# Calculated values of band gap, volume per atom and formation energy for crystals of space group Pmm2 that contain oxygen

The following table holds the band gap, volume per atom and formation energy of 10 crystals of space group Pmm2 that contain oxygen. Each value was obtained from an r2SCAN+rVV10 calculation in the unnamed plane-wave code.

```
crystal	band gap (eV)	volume per atom (Å³)	formation energy (eV/atom)
CuSn3O4	0.000	16.80	-1.185
TiTaMo2O8	0.000	11.48	-2.305
MgGeSn4O6	0.289	16.54	-1.542
HfTa2GeO8	1.074	11.45	-2.742
HfGeSn2O8	1.525	10.89	-2.179
TaPb2BiO6	1.586	16.47	-1.866
Ca2TaBiO6	1.699	16.08	-2.604
CaZr2PbO6	3.748	14.24	-3.136
SrZr2PbO6	3.875	14.36	-3.186
BaZr2PbO6	3.920	14.65	-3.210
```

The formation energy mostly falls as the band gap rises. One exception is TaPb2BiO6. Its band gap of 1.586 eV exceeds the 0.000 eV of TiTaMo2O8, but its formation energy (-1.866 eV/atom) is higher than that of TiTaMo2O8 (-2.305 eV/atom). For the 3 crystals that contain zirconium, the mean band gap is 3.848 eV. It is 0.882 eV for all other crystals.